We consider 17 films with (001) faces. For each of them, density of states near the Fermi level and work function were calculated with r2SCAN, using GPAW. The geometries used here come from an earlier relaxation with PBEsol.

| crystal | crystal structure | film | DOS within 0.2 eV of the Fermi level (states/eV per atom) | work function (eV) |
|---|---|---|---|---|
| YBi(001) | rock salt | 12.5 Å | 0.09 | 3.95 |
| HfC(001) | rock salt | 13.9 Å | 0.13 | 4.11 |
| HfNbC2(001) | – | 9 Å, Hf at the surface | 0.26 | 3.47 |
| NiPdSi2(001) | P2_1/m | 17.5 Å | 0.34 | 4.67 |
| WSi2(001) | – | 12 Å, Si at the surface | 0.35 | 4.59 |
| NiPd2IrGe2(001) | P-4m2 | 12.7 Å | 0.43 | 4.68 |
| In(001) | – | 9 Å, In at the surface | 0.52 | 4.07 |
| MoGe2(001) | – | 8 Å, Ge at the surface | 0.57 | 4.52 |
| BaSi(001) | – | 10 Å, Ba at the surface | 0.61 | 2.47 |
| ScS(001) | rock salt | 10.3 Å | 0.61 | 2.66 |
| CuSe2(001) | Pa-3 | 9.1 Å | 0.66 | 5.20 |
| W2Mo5(001) | C2/m | 15.5 Å | 0.67 | 3.90 |
| TiB(001) | Pnma | 6.8 Å | 0.68 | 3.68 |
| K(001) | bcc | 13.0 Å | 0.76 | 2.14 |
| Nb(001) | – | 10 Å, Nb at the surface | 0.91 | 3.56 |
| TiVCo(001) | – | 10 Å, V at the surface | 1.04 | 3.87 |
| Co2P(001) | Pnma | 13.1 Å | 1.13 | 4.90 |

Does the density of states near the Fermi level follow the work function? For these crystals, no clear pattern emerges. For YBi(001) and W2Mo5(001), the work function is almost the same, at 3.95 eV and 3.90 eV. The density of states near the Fermi level is clearly different. It is 0.09 states/eV per atom for YBi(001) and 0.67 states/eV per atom for W2Mo5(001).